### Calculated transverse speed of sound and refractive index for crystals of space group P4/mmm that contain chlorine

The transverse speed of sound and refractive index given below for 7 crystals of space group P4/mmm that contain chlorine come from calculations with PBEsol in Quantum ESPRESSO. Unlike the other columns, the mean atomic mass comes straight from the chemical formula and was not calculated.

```
crystal  mean atomic mass (u)  transverse speed of sound (km/s)  long-wavelength refractive index
CsRbCl2                    72                             1.526                             1.563
Rb4HCl3                    56                             1.742                             1.582
K2ICl                      60                             1.672                             1.626
NaLiCl2                    25                             2.909                             1.663
K2BrCl                     48                             1.922                             1.684
BaSrCl4                    61                             1.992                             1.741
Tl2BrCl                   131                             1.222                             2.503
```

On the whole, crystals with a higher transverse speed of sound tend to have a lower mean atomic mass, although the trend is not without exceptions. BaSrCl4 and Rb4HCl3 go against this tendency: with a transverse speed of sound of 1.992 km/s, BaSrCl4 exceeds Rb4HCl3 (1.742 km/s) in this respect, yet its mean atomic mass, 61 u, is higher than that of Rb4HCl3, 56 u. Of all the crystals listed, NaLiCl2 has the highest transverse speed of sound (2.909 km/s) and Tl2BrCl the lowest (1.222 km/s).